**Calculated defect formation energy and maximum gap near the Fermi level for point defects in crystals that contain aluminium**

Each of the 7 point defects in crystals that contain aluminium in this table has its defect formation energy and maximum gap near the Fermi level given, calculated with PBE in CP2K.

```
crystal     crystal structure                                                                              defect  defect formation energy (eV)  max. gap near the Fermi level (eV)
AlGa2As3                I-4m2  As vacancy (next to 4 Ga), +1% biaxial strain in the (001) plane, cell of 29 atoms                           3.3                               0.810
Sc2AlInN4                Pmmm                                                        In vacancy, cell of 31 atoms                           3.0                               0.791
Al2GaN3                  P3m1                                          Al vacancy (site 2 of 4), cell of 47 atoms                           8.6                               1.360
AlGa2InO6                  R3                                                    H interstitial, cell of 41 atoms                           1.7                               2.234
Al2In2As3P               Fmm2                                                  P-on-Al antisite, cell of 40 atoms                           2.5                               0.530
Al2SbAs                   R3m                         Sb-on-Al antisite (next to 3 As and 1 Sb), cell of 28 atoms                           1.7                               0.713
AlGaIn2O6               P-6m2                                          O vacancy (next to 3 Al), cell of 29 atoms                           5.9                               0.741
```

Knowing the maximum gap near the Fermi level of a crystal in this table tells us little about its defect formation energy. The maximum gap near the Fermi level ranges from 0.530 eV for the P-on-Al antisite in Al2In2As3P up to 2.234 eV for the H interstitial in AlGa2InO6.

The energies are for neutral defects, and the reference for added or removed atoms is the pure elements.